## Volume per atom and bulk modulus of crystals that contain aluminium

The volume per atom and bulk modulus shown here were obtained from optB86b-vdW calculations in VASP 6.6.1 for 17 crystals that contain aluminium.

| crystal | volume per atom (Å³) | bulk modulus (GPa) |
|---|---|---|
| AlIr7 (Fm-3m) | 14.3 | 332.66 |
| AlN (rock salt) | 8.3 | 260.73 |
| AlPt7 (Fm-3m) | 15.2 | 252.87 |
| AlRu2Si (P4/mmm) | 12.9 | 239.24 |
| Al2RhOs (Heusler) | 13.5 | 224.86 |
| Sc2AlN3 (P-3m1) | 10.4 | 220.86 |
| ScAl3N4 (P-43m) | 11.5 | 180.79 |
| ScAlN2 (P-4m2) | 12.4 | 166.46 |
| Sc3AlN4 (P-43m) | 13.4 | 155.15 |
| Al4PN3 (P-43m) | 12.7 | 153.21 |
| Al2Ru (antifluorite) | 16.6 | 130.57 |
| LiAl2Rh (Heusler) | 13.6 | 123.43 |
| Al2Cu (antifluorite) | 15.9 | 97.58 |
| Sc4Al3Ru (Im-3m) | 18.2 | 97.56 |
| ScAl3 (Cu3Au type) | 17.1 | 88.28 |
| LiAl (Fd-3m) | 16.1 | 48.23 |
| KNaAl2Ge2 (P4mm) | 23.8 | 28.96 |

Crystals with a higher bulk modulus tended to have a smaller volume per atom. AlIr7 and ScAl3N4 went against this. With 332.66 GPa, AlIr7 had a higher bulk modulus than ScAl3N4, which had 180.79 GPa. Even so, the volume per atom of AlIr7, 14.3 Å³, was larger than that of ScAl3N4, 11.5 Å³.